### Results for point defects in crystals that contain silicon: change in volume per atom and distance to the site's neighbours

The table lists the change in volume per atom and distance to the site's neighbours of 11 point defects in crystals that contain silicon, calculated with PET-MAD-S 1.6 in UPET.

```
crystal	crystal structure	defect	change in volume (%)	mean distance to neighbours (Å)
RhSi	P2_13	Sb-doped, cell of 32 atoms	2.64	2.6081
WSi2	I4/mmm	Ga-doped, cell of 27 atoms	1.79	2.6687
Si7Ge3	C2	Sn-doped, cell of 30 atoms	1.69	2.5508
SiGe5Sn4	Imm2	5% Sb	0.28	2.6588
Si4Ge7Sn	P3m1	P-doped, cell of 36 atoms	0.16	2.4404
Si5SnC6	R3	N-doped, cell of 48 atoms	-0.42	1.9502
Si2Ge5Sn	P3m1	As-doped, cell of 32 atoms	-1.09	2.5044
Si2GeC	R3m	25% P	-1.61	2.0929
Si4PbC5	I-4	20% N	-1.75	1.9469
Si3Sn	R3m	25% As	-2.79	2.4776
Ti3SiB2	P6_3/mmc	25% N	-3.53	2.1475
```

The distance to the site's neighbours ranged from 1.9469 Å for Si4PbC5 with 20% N to 2.6687 Å for Ga-doped WSi2. When the crystals were compared pairwise, the one with the larger change in volume per atom usually also had the larger distance to the site's neighbours. Compared with Si3Sn with 25% As, N-doped Si5SnC6 had a larger change in volume per atom (-0.42 % against -2.79 %) but a smaller distance to the site's neighbours (1.9502 Å against 2.4776 Å), contrary to the trend.